Consider the 10 bismuth-doped crystals in the table below, whose maximum gap near the Fermi level, distance to the site's neighbours and change in volume per atom have been obtained from PBE calculations run in VASP 6.6.1.

```
crystal     crystal structure                                                             defect  max. gap near the Fermi level (eV)  mean distance to neighbours (Å)  change in volume (%)
ZrTiO4                   P2_1                                         Bi-doped, cell of 24 atoms                                1.88                            2.305                 7.487
CaF2                     Pnma                                         Bi-doped, cell of 24 atoms                                4.06                            2.570                 6.448
ZrTiGe2O8                Immm                                         Bi-doped, cell of 36 atoms                                0.42                            2.202                 4.117
K2MnTe2                  Ibam                                         Bi-doped, cell of 30 atoms                                0.57                            3.165                 3.650
HfSnO4                 Pmn2_1                                         Bi-doped, cell of 24 atoms                                1.67                            2.224                 3.127
ZnCd2HgTe4                I-4                                         Bi-doped, cell of 32 atoms                                0.49                            3.066                 2.628
Mg2Zn3CdS6               P3m1                                         Bi-doped, cell of 36 atoms                                1.17                            2.800                 2.106
SnS2                    Fd-3m                                         Bi-doped, cell of 24 atoms                                0.50                            2.758                 2.022
Si5SnC6                    Cm                                         Bi-doped, cell of 48 atoms                                1.34                            2.198                 0.537
SrTiO3                 P4/mmm  Bi-doped, +1% biaxial strain in the (001) plane, cell of 30 atoms                                2.08                            2.768                -0.651
```

- The distance to the site's neighbours ranges from 2.198 Å for Bi-doped Si5SnC6 up to 3.165 Å for Bi-doped K2MnTe2.
- Sorting the crystals by maximum gap near the Fermi level leaves the distance to the site's neighbours scattered, so within this table the two are not clearly related.
- Taking the 4 crystals that contain oxygen as one group, we find a mean distance to the site's neighbours of 2.375 Å, and for all other crystals 2.760 Å.